# Distance to the site's neighbours, change in volume per atom and substitution energy of mercury-doped crystals

For 11 mercury-doped crystals, the distance to the site's neighbours, change in volume per atom and substitution energy were calculated with PBE, using GPAW 26.7.0, and the results are collected in the following table.

\begin{tabular}{lrrrrr}
\hline
crystal & crystal structure & defect & mean distance to neighbours (Å) & change in volume (\%) & substitution energy (eV) \\
\hline
ZnCu2GeSe4 & I-42m & Hg-doped, cell of 32 atoms & 2.67 & 3.172 & 0.641 \\
AlInBAs3 & P3m1 & Hg-doped, cell of 24 atoms & 2.61 & -1.088 & 0.717 \\
Ta2Ga3 & P4/m & Hg-doped, cell of 30 atoms & 2.93 & 0.931 & 0.729 \\
AlGaBAs3 & C222\_1 & Hg-doped, cell of 24 atoms & 2.58 & 6.481 & 0.833 \\
Li3As & P6/mmm & Hg-doped, cell of 32 atoms & 2.73 & -0.025 & 1.085 \\
GaInAs2 & R3m & Hg-doped, cell of 28 atoms & 2.64 & -0.151 & 1.193 \\
AlIn5P6 & Pm & Hg-doped, cell of 24 atoms & 2.56 & -0.147 & 1.433 \\
TaNbAl6 & P4/mmm & Hg-doped, cell of 32 atoms & 2.89 & 1.552 & 1.508 \\
AlIn2As3 & I-4m2 & Hg-doped, cell of 30 atoms & 2.69 & 1.460 & 1.569 \\
AlGaInAs3 & Cm & Hg-doped, cell of 24 atoms & 2.65 & 1.713 & 1.623 \\
Ga3AlAs4 & P3m1 & Hg-doped, cell of 32 atoms & 2.63 & 1.305 & 1.796 \\
\hline
\end{tabular}

Knowing the change in volume per atom of a crystal in this table does not allow a reliable estimate of its substitution energy. A mean substitution energy of 1.354 eV is found for the 7 crystals that contain aluminium, compared with 0.912 eV for the rest. Only neutral defects are treated, and the exchange of atoms is taken with respect to the pure elements.